Listed in this table are 11 crystals that contain oxygen, together with their elastic constant C33 and density. All values were calculated with MACE-MPA-0 using MACE.

```
crystal,C33 (GPa),density (g/cm³)
Hf3Nb2O10 (I4/mmm),542,9.0
CuBiO3 (R-3c),78,7.4
YBi2ClO4 (P4/mmm),68,7.3
LuGa2InO6 (P-3m1),245,7.2
NbRu3O8 (R-3),282,7.0
La2BeSnO6 (R-3),282,6.9
Sr2ZrTaO6 (P4/mmm),314,6.4
Mn2CoSnO6 (R3),206,5.8
AlGa2InO6 (P-3m1),273,5.7
CaPd4O8 (R-3m),80,5.3
Ti2AlGaO6 (R3),220,4.7
```

The values of the elastic constant C33 and those of the density vary independently of one another, as far as this table shows. At the upper end of the range in density stands Hf3Nb2O10, with 9.0 g/cm³. At the lower end stands Ti2AlGaO6, with 4.7 g/cm³.